The table below lists the elastic constant C11, volume per atom and net spin moment per atom of 7 crystals with the rock-salt structure, all calculated with r2SCAN in VASP.

```
crystal  C11 (GPa)  volume per atom (Å³)  net moment per atom (μB)
EuTe         95.15                  34.9                       3.5
EuSe        123.33                  28.4                       3.5
NdSe        172.88                  27.2                       1.8
NdS         206.37                  24.1                       1.8
CrTe        139.67                  23.6                       2.0
MnS         131.46                  17.8                       2.5
EuO         217.23                  16.0                       3.5
```

The volume per atom and the elastic constant C11 tend to move in opposite directions: where the volume per atom is larger, the elastic constant C11 is mostly lower. This is not without exceptions. NdSe, whose volume per atom of 27.2 Å³ is larger than that of MnS (17.8 Å³), has an elastic constant C11 of 172.88 GPa, which is higher than the 131.46 GPa of MnS. At one end of the range stands EuO, whose elastic constant C11 of 217.23 GPa is the highest in the table, and at the other end EuTe, with 95.15 GPa.